For 17 point defects in crystals that contain copper, the change in volume per atom and maximum atomic spin moment given below were calculated with PBE using the unnamed plane-wave code.

| crystal | crystal structure | defect | change in volume (%) | max. spin moment of an atom (μB) |
|---|---|---|---|---|
| Rb5CuSe3 | P-62m | Sb-doped, cell of 27 atoms | 2.632 | 0.2 |
| Cr4AlCuS8 | F-43m | Sn-doped, cell of 28 atoms | 2.430 | 2.7 |
| CeCu2Ge2 | I4/mmm | Sb-doped, cell of 25 atoms | 2.427 | 0.7 |
| MnCu2SnS4 | I-42m | 6.25% Br | 2.352 | 3.9 |
| Cu2As2O7 | C2 | 16.7% Ag | 1.563 | 0.6 |
| CoNiCu2 | Cm | Al-doped, cell of 24 atoms | 0.836 | 1.6 |
| Cu4SiGeO8 | I-4 | 12.5% N | 0.814 | 0.4 |
| NiCu3 | Fm-3m | Fe-doped, cell of 32 atoms | 0.510 | 2.7 |
| GaInCu2O4 | P-3m1 | Pt-doped, cell of 32 atoms | 0.283 | 0.2 |
| LuCu5 | F-43m | Fe-doped, cell of 24 atoms | 0.209 | 2.8 |
| GaCuTe2 | I-42d | Co-doped, +1.6% biaxial strain in the (001) plane, cell of 32 atoms | −0.044 | 1.7 |
| LaInCu2O4 | C2/m | 12.5% N, +2% biaxial strain in the (001) plane | −0.054 | 0.3 |
| FeCuSeO | P3m1 | 11.1% Cl | −0.123 | 3.3 |
| Zn2Cu5 | R-3m | 12.5% Mn | −0.144 | 3.1 |
| Co2Cu3 | R-3m | 25% Ni | −0.287 | 1.6 |
| AlCu | C2/m | Fe-doped, cell of 30 atoms | −0.587 | 2.5 |
| Zr2Co6Cu6P7 | Pm | 7.14% C | −1.367 | 0.5 |

Change in volume per atom and maximum atomic spin moment are not clearly related in these crystals.